## Volume per atom and density of crystals that contain aluminium

We calculate the volume per atom and density of 7 crystals that contain aluminium with SevenNet-l3i5, using SevenNet, and collect the results in the table below. We take the mean atomic mass from the formula, so it does not depend on the calculations.

```
crystal     structure  volume per atom (Å³)  mean atomic mass (u)  density (g/cm³)
Al5Ga7C3           P1                  19.5                  43.9            3.747
Al2Ga2PN3        Fmm2                  13.0                  33.3            4.252
AlGa2SbAs2     Pmn2_1                  25.7                  73.0            4.716
AlGa4N5         I-4m2                  11.5                  37.6            5.420
MnAl4Co2Ni     P4/mmm                  12.1                  42.4            5.813
Al4WMo           F222                  15.5                  64.6            6.913
NbAlW2        Heusler                  16.3                 121.9           12.411
```

With 25.7 Å³, AlGa2SbAs2 tops the table in volume per atom, and AlGa4N5 comes last with 11.5 Å³. Crystals with a larger volume per atom tend to have a higher mean atomic mass as well, although the trend is not strict. The tendency does not hold for Al5Ga7C3 and Al4WMo. With a volume per atom of 19.5 Å³, Al5Ga7C3 exceeds Al4WMo (15.5 Å³) in this respect, but its mean atomic mass of 43.9 u is lower than that of Al4WMo, which is 64.6 u.